Films with (11-20) faces and their ionisation energy, mean nearest-neighbour distance and band gap

PBE calculations performed in VASP provide the ionisation energy, mean nearest-neighbour distance and band gap of the 19 films with (11-20) faces collected here.

| crystal | crystal structure | film | ionisation energy (eV) | mean nearest-neighbour distance (Å) | band gap (eV) |
|---|---|---|---|---|---|
| GeSn2Pb(11-20) | P3m1 | 4.6 Å | 4.28 | 2.735 | 0.155 |
| GaInSb2(11-20) | R3m | 9.1 Å | 4.57 | 2.731 | 0.619 |
| AlGaIn2Sb4(11-20) | R3m | 11.4 Å | 4.60 | 2.746 | 0.551 |
| Ga2SbAs(11-20) | R3m | 6.4 Å | 4.78 | 2.535 | 0.161 |
| MgSiN2(11-20) | P3m1 | 7.8 Å | 4.79 | 1.777 | 1.663 |
| AlGaSbAs(11-20) | R3m | 6.4 Å | 4.92 | 2.532 | 0.178 |
| AgInTe2(11-20) | R3m | 9.3 Å | 5.01 | 2.768 | 0.569 |
| ZnSiSb2(11-20) | P3m1 | 4.3 Å | 5.06 | 2.539 | 0.779 |
| Al5Sb2P3(11-20) | R3m | 8.2 Å | 5.12 | 2.420 | 0.889 |
| CuAgBr2(11-20) | P3m1 | 8.3 Å | 5.29 | 2.463 | 1.300 |
| Al2PN(11-20) | P3m1 | 7.0 Å | 5.32 | 1.971 | 1.531 |
| AlGaPN(11-20) | P3m1 | 5.2 Å | 5.35 | 2.000 | 1.297 |
| Al4GaSbAs4(11-20) | R3m | 4.1 Å | 5.44 | 2.446 | 1.746 |
| ZnHgTeS(11-20) | R3m | 6.5 Å | 5.47 | 2.441 | 1.061 |
| MgCd4Se5(11-20) | R3m | 8.7 Å | 5.82 | 2.607 | 1.545 |
| ZnCdSe2(11-20) | P3m1 | 4.2 Å | 5.99 | 2.457 | 2.348 |
| LaAlO3(11-20) | R-3c | 8.1 Å | 6.08 | 1.975 | 3.692 |
| Hf2SN2(11-20) | P6_3/mmc | 5.4 Å | 6.28 | 2.153 | 1.406 |
| CsBiF6(11-20) | R-3 | 12.4 Å | 9.50 | 2.175 | 2.857 |

With 3.692 eV, LaAlO3(11-20) has the largest band gap of all entries, whereas the band gap of GeSn2Pb(11-20), 0.155 eV, is the smallest. A higher ionisation energy is, for most entries, accompanied by a larger band gap. One exception concerns ZnHgTeS(11-20) and MgSiN2(11-20). The ionisation energy is higher for ZnHgTeS(11-20) (5.47 eV) than for MgSiN2(11-20) (4.79 eV), whereas the band gap is smaller for ZnHgTeS(11-20) (1.061 eV) than for MgSiN2(11-20) (1.663 eV). The mean band gap is 0.703 eV for the 7 crystals that contain antimony and 1.619 eV for all other crystals in the table. Ga2SbAs(11-20) and MgSiN2(11-20) have nearly the same ionisation energy (4.78 eV and 4.79 eV) but clearly different band gaps (0.161 eV and 1.663 eV).